Computed minimum optical phonon frequency, formation energy and mean nearest-neighbour distance of selected crystals that contain molybdenum

For 15 crystals that contain molybdenum, minimum optical phonon frequency, formation energy and mean nearest-neighbour distance were computed at the PBE level using VASP 6.6.1 and are summarized in the table. The mean atomic masses listed are formula-based values, not calculation results.

```
crystal,structure,min. optical phonon at Γ (cm⁻¹),mean atomic mass (u),formation energy (eV/atom),mean nearest-neighbour distance (Å)
NbMo2,CdI2 type,198.0,95,-0.083,2.765
TiRe2Mo,Heusler,174.7,129,-0.292,2.705
WMoSi4,Cmmm,172.7,65,-0.416,2.608
AlMo3,Pm-3n,156.9,79,-0.242,2.557
RuMo,P4/mmm,147.4,99,0.063,2.746
FeNi2Mo,P4/mmm,136.3,67,-0.017,2.538
TiAlWMo,F-43m,125.4,89,-0.126,2.735
WMo,Cmme,101.6,140,0.004,2.744
Mo4BP2C,P-3m1,99.8,59,-0.310,2.265
CsLiMoO4,I-4,36.0,43,-2.236,2.009
WMoO6,Cmm2,25.8,47,-2.070,1.784
AlAgMo2O8,P2,-44.8,38,-1.884,1.871
Al4RuMo,Cmmm,-88.9,51,-0.347,2.646
HfMo2Si2,I4/mmm,-127.4,85,-0.302,2.508
WMoO6,Pmm2,-307.3,47,-2.054,1.824
```

Crystals with a higher minimum optical phonon frequency tend to have a larger mean nearest-neighbour distance. Compared with WMo, WMoSi4 has a higher minimum optical phonon frequency (172.7 cm⁻¹ against 101.6 cm⁻¹), while its mean nearest-neighbour distance is smaller (2.608 Å against 2.744 Å). The 4 crystals that contain oxygen have a mean minimum optical phonon frequency of -72.6 cm⁻¹, against 99.7 cm⁻¹ for the remainder.

In the table, imaginary phonon frequencies are given as negative values. Their presence shows that the structure is not stable in this configuration. The synthesisability of these crystals is outside the scope of such calculations. Some have not been prepared and are known only theoretically.